For 11 crystals of space group Cmcm, the density and volume per atom were calculated with PBE in VASP 6.6.1. The results follow. The mean atomic mass is not a computed result. It follows from the chemical formula.

<table>
<tr><th>crystal</th><th>density (g/cm³)</th><th>mean atomic mass (u)</th><th>volume per atom (Å³)</th></tr>
<tr><td>Pb</td><td>10.5</td><td>207</td><td>32.78</td></tr>
<tr><td>CaIrO3</td><td>8.0</td><td>56</td><td>11.66</td></tr>
<tr><td>Pb3Te2Se</td><td>7.8</td><td>159</td><td>33.75</td></tr>
<tr><td>Nd4O</td><td>7.3</td><td>119</td><td>26.97</td></tr>
<tr><td>Ho2O</td><td>7.3</td><td>115</td><td>26.26</td></tr>
<tr><td>Nb2WSe5</td><td>6.1</td><td>96</td><td>25.93</td></tr>
<tr><td>In2PtSe5</td><td>6.0</td><td>102</td><td>28.13</td></tr>
<tr><td>PdSn2Se5</td><td>5.4</td><td>92</td><td>28.57</td></tr>
<tr><td>GaH</td><td>4.8</td><td>35</td><td>12.33</td></tr>
<tr><td>YMg2CdSe</td><td>4.2</td><td>66</td><td>26.21</td></tr>
<tr><td>MgF</td><td>2.7</td><td>22</td><td>13.27</td></tr>
</table>

Crystals with a larger volume per atom tend to have a higher mean atomic mass as well. An exception is PdSn2Se5. With a larger volume per atom than Ho2O (28.57 Å³ and 26.26 Å³), it has the lower mean atomic mass (92 u and 115 u). Likewise, the volume per atom of MgF is larger than that of CaIrO3 (13.27 Å³ against 11.66 Å³), but its mean atomic mass, at 22 u, is lower than that of CaIrO3 (56 u). The 5 crystals that contain selenium have a mean volume per atom of 28.52 Å³, against 20.55 Å³ for the others. The largest volume per atom in the table belongs to Pb3Te2Se (33.75 Å³), the smallest to CaIrO3 (11.66 Å³).